Crystals that contain hafnium and their volume per atom, density and density of states near the Fermi level

The table below lists the volume per atom, density and density of states near the Fermi level of 14 crystals that contain hafnium, as calculated with r2SCAN+rVV10 in VASP. The mean atomic mass is not a result of the calculations but follows directly from the chemical formula.

| crystal | structure | volume per atom (Å³) | density (g/cm³) | mean atomic mass (u) | DOS within 0.2 eV of the Fermi level (states/eV per atom) |
|---|---|---|---|---|---|
| HfPb | CsCl type | 22.89 | 13.99 | 192.84 | 1.1 |
| Hf2TaNbN4 | Pmm2 | 11.06 | 12.89 | 85.86 | 0.3 |
| HfTa2NbC4 | Cmmm | 11.39 | 12.41 | 85.17 | 0.3 |
| HfMoN2 | Pmm2 | 10.80 | 11.63 | 75.61 | 0.1 |
| ZrHf | Cmmm | 22.32 | 10.03 | 134.86 | 1.5 |
| HfAlNi2 | Heusler | 13.64 | 9.83 | 80.71 | 0.7 |
| Hf2TaNiSi4 | Pm | 15.29 | 9.63 | 88.62 | 0.4 |
| HfTeO | P3m1 | 19.79 | 9.01 | 107.36 | 0.1 |
| HfNi2Si2 | I4/mmm | 13.24 | 8.83 | 70.41 | 0.5 |
| ScHfSn | P4/nmm | 23.11 | 8.20 | 114.05 | 0.6 |
| Sr2HfTaO6 | P4/mmm | 13.41 | 7.81 | 63.07 | 0.2 |
| HfPdTe4 | P2/m | 28.53 | 7.71 | 132.55 | 0.4 |
| HfMoTe2Se2 | P3m1 | 25.37 | 7.50 | 114.60 | 0.3 |
| Zr2HfTiSi4 | Pmm2 | 17.13 | 6.32 | 65.14 | 0.4 |

Among the crystals in the table, HfPdTe4 has the largest volume per atom, at 28.53 Å³, while HfMoN2 has the smallest, at 10.80 Å³. A larger volume per atom is usually accompanied by a higher mean atomic mass in this table.

An exception is Zr2HfTiSi4 compared with Hf2TaNbN4. Its volume per atom is larger: 17.13 Å³ versus 11.06 Å³. Its mean atomic mass is lower: 65.14 u versus 85.86 u. The 3 crystals that contain tellurium have a mean volume per atom of 24.56 Å³, compared with 15.84 Å³ for the others.

The calculations say nothing about whether all of these crystals can be prepared, and some of them have so far existed only on paper.